## Formation energy and mean nearest-neighbour distance for a set of crystals that contain iron

The formation energy and mean nearest-neighbour distance given here for 18 crystals that contain iron are calculated values, obtained with PET-OMat-S in UPET. The mean atomic mass is not a result of the calculations but follows from the chemical formula.

```
crystal             formation energy (eV/atom)  mean nearest-neighbour distance (Å)  mean atomic mass (u)
FeP (Pnma)                               −0.62                                2.232                    43
LaFe2Si2 (I4/mmm)                        −0.61                                2.467                    61
Fe2P (P-62m)                             −0.48                                2.221                    48
Al8FeRuOs2 (Pm)                          −0.45                                2.567                    63
FeCoNi2B4 (Pmm2)                         −0.30                                1.952                    34
TaFeNiPt (P4mm)                          −0.23                                2.606                   123
MnFeAs (P4/nmm)                          −0.17                                2.439                    62
FeCoNi2Pt4 (Pmmm)                        −0.16                                2.638                   127
Fe3NiPt (P4mm)                           −0.07                                2.531                    84
Fe5Co3NiPt (Amm2)                        −0.03                                2.500                    71
FeNiPd2 (P2/m)                           −0.01                                2.612                    82
FeCo3Ni2 (P3m1)                           0.01                                2.472                    58
Fe2Pd (Fmmm)                              0.01                                2.613                    73
MnFe3 (Fm-3m)                             0.05                                2.442                    56
Fe3Co3NiPd2 (P31m)                        0.06                                2.513                    68
Fe5Cu4Pt (P4/mmm)                         0.09                                2.570                    73
FeCo6Ni7 (P4/mmm)                         0.11                                2.440                    59
FeHgSb2 (P-3m1)                           0.15                                2.692                   125
```

The mean nearest-neighbour distance ranges from 1.952 Å for FeCoNi2B4 to 2.692 Å for FeHgSb2. In most cases, the mean nearest-neighbour distance is larger where the mean atomic mass is higher. One departure is seen for MnFeAs, whose mean atomic mass of 62 u is higher than the 58 u of FeCo3Ni2, while its mean nearest-neighbour distance of 2.439 Å is smaller than the 2.472 Å of FeCo3Ni2.

It cannot be concluded from these calculations that all of the crystals can be made. Some exist only on paper.